Results for titanium vacancies: defect formation energy and density of states near the Fermi level

Scope: 15 titanium vacancies. Quantities: defect formation energy and density of states near the Fermi level. Method: PBE, run in SIESTA.

```
crystal    crystal structure                                                                 defect  defect formation energy (eV)  DOS within 0.4 eV of the Fermi level (states/eV per atom)
HfTiSi4                 Amm2  Ti vacancy, −2.4% biaxial strain in the (010) plane, cell of 29 atoms                          2.48                                                      0.257
TiTaCN                   R3m                                           Ti vacancy, cell of 27 atoms                          3.92                                                      0.271
ZrTiC2                  R-3m                                           Ti vacancy, cell of 27 atoms                          8.90                                                      0.288
ZrTiN2                  R-3m                                           Ti vacancy, cell of 27 atoms                          3.07                                                      0.292
Ti4CN3                  Cmmm                     Ti vacancy (next to 2 C and 4 N), cell of 31 atoms                          4.83                                                      0.306
TiMoN2                 P-6m2                                           Ti vacancy, cell of 35 atoms                          2.49                                                      0.314
TiTaAl6               P4/mmm                                           Ti vacancy, cell of 31 atoms                          2.61                                                      0.316
Zr2TiN3                P-3m1                                           Ti vacancy, cell of 23 atoms                          3.52                                                      0.318
Ti2NbCN2                P3m1                             Ti vacancy (next to 6 N), cell of 23 atoms                          3.65                                                      0.341
TiN                rock salt                                           Ti vacancy, cell of 31 atoms                         -0.39                                                      0.423
Zr3Ti2Si3           P6_3/mcm                                           Ti vacancy, cell of 31 atoms                          3.22                                                      0.642
Ti3Se4                P6_3/m                                           Ti vacancy, cell of 27 atoms                          2.21                                                      0.679
Ti2SiGe                 Pmmm                             Ti vacancy (site 2 of 2), cell of 31 atoms                          1.59                                                      0.688
HfTiW4                 F-43m                                           Ti vacancy, cell of 23 atoms                          6.01                                                      0.740
Ti6GaBSb                 P-6                            Ti vacancy (14-fold site), cell of 26 atoms                          3.51                                                      0.971
```

For these crystals, the density of states near the Fermi level is not a useful indicator of the defect formation energy. The defect formation energy is highest for the Ti vacancy in ZrTiC2, at 8.90 eV, and lowest for the Ti vacancy in TiN, at -0.39 eV.

Mean defect formation energy: 5.33 eV for the 4 crystals that contain carbon, 2.76 eV for the rest. With a density of states near the Fermi level of 0.288 states/eV per atom for the Ti vacancy in ZrTiC2 and 0.292 states/eV per atom for the Ti vacancy in ZrTiN2, the two are almost equal in density of states near the Fermi level. Their defect formation energy, at 8.90 eV and 3.07 eV, is not.

Defect energies are for neutral defects, with atoms exchanged with the pure elements.